Crystals of space group P4/nmm and their density and volume per atom

Calculations with GPAW at the PBEsol level have now been completed for 18 crystals of space group P4/nmm, and the table gives their density and volume per atom. Only the mean atomic mass does not come from the calculations, since it follows directly from the formula.

| crystal | density (g/cm³) | mean atomic mass (u) | volume per atom (Å³) |
|---|---|---|---|
| CaHF | 2.525 | 20.0 | 13.171 |
| NbNO5 | 4.176 | 26.7 | 10.619 |
| NbPO5 | 3.985 | 29.1 | 12.135 |
| NbAsO5 | 4.506 | 35.4 | 13.045 |
| CaGeBP | 3.602 | 38.6 | 17.806 |
| ZrAl2Cu | 5.306 | 52.2 | 16.333 |
| CuAgS | 7.324 | 67.8 | 15.377 |
| InP | 5.708 | 72.9 | 21.206 |
| CuMo | 9.680 | 79.7 | 13.681 |
| TiWN | 11.599 | 81.9 | 11.726 |
| CaCd3Ge | 6.472 | 90.0 | 23.089 |
| NiAgPdSn | 10.689 | 97.9 | 15.212 |
| NiAg2Sn | 10.129 | 98.3 | 16.113 |
| AgBiTeO | 9.330 | 115.1 | 20.488 |
| Sn | 7.204 | 118.7 | 27.362 |
| AgAuSb | 11.417 | 142.2 | 20.682 |
| InBi | 9.224 | 161.9 | 29.146 |
| LuPtBi | 12.731 | 193.0 | 25.175 |

At 29.146 Å³, the volume per atom of InBi is the largest in the set, while NbNO5 comes lowest with 10.619 Å³. In general, the volume per atom is larger where the mean atomic mass is higher, with some exceptions. For TiWN and CaGeBP, things go the other way: TiWN leads in mean atomic mass with 81.9 u against 38.6 u, but its volume per atom is smaller, at 11.726 Å³ compared with 17.806 Å³. Another exception concerns NiAg2Sn and InP. With 98.3 u against 72.9 u, NiAg2Sn has the higher mean atomic mass of the two, but its volume per atom (16.113 Å³) is smaller than that of InP (21.206 Å³). Going down the group in NbNO5 10.619 Å³, NbPO5 12.135 Å³, NbAsO5 13.045 Å³, the volume per atom increases every time.